## Density and basal-plane lattice thermal conductivity at 300 K of crystals of space group R-3 that contain oxygen

Here we have 6 crystals of space group R-3 that contain oxygen, and for each of them the density and basal-plane lattice thermal conductivity at 300 K as calculated with PET-MAD-S 1.6. The calculations were run in UPET.

| crystal | density (g/cm³) | basal-plane lattice thermal conductivity at 300 K (W/(m K)) |
|---|---|---|
| CaMgC2O6 | 2.88 | 7.4 |
| Li8SnO6 | 3.44 | 4.5 |
| MgCdC2O6 | 4.14 | 6.3 |
| Li8PbO6 | 4.33 | 3.5 |
| Li8PtO6 | 4.59 | 4.2 |
| La2O3 | 5.76 | 4.2 |

If we compare the basal-plane lattice thermal conductivity at 300 K with the density, the one generally rises as the other falls, though not in every case. The tendency does not always hold. For La2O3 the basal-plane lattice thermal conductivity at 300 K is 4.2 W/(m K), for Li8PbO6 it is 3.5 W/(m K). The density of La2O3 is 5.76 g/cm³, which is higher than the 4.33 g/cm³ of Li8PbO6. The highest density in the table belongs to La2O3, at 5.76 g/cm³, and the lowest to CaMgC2O6, at 2.88 g/cm³.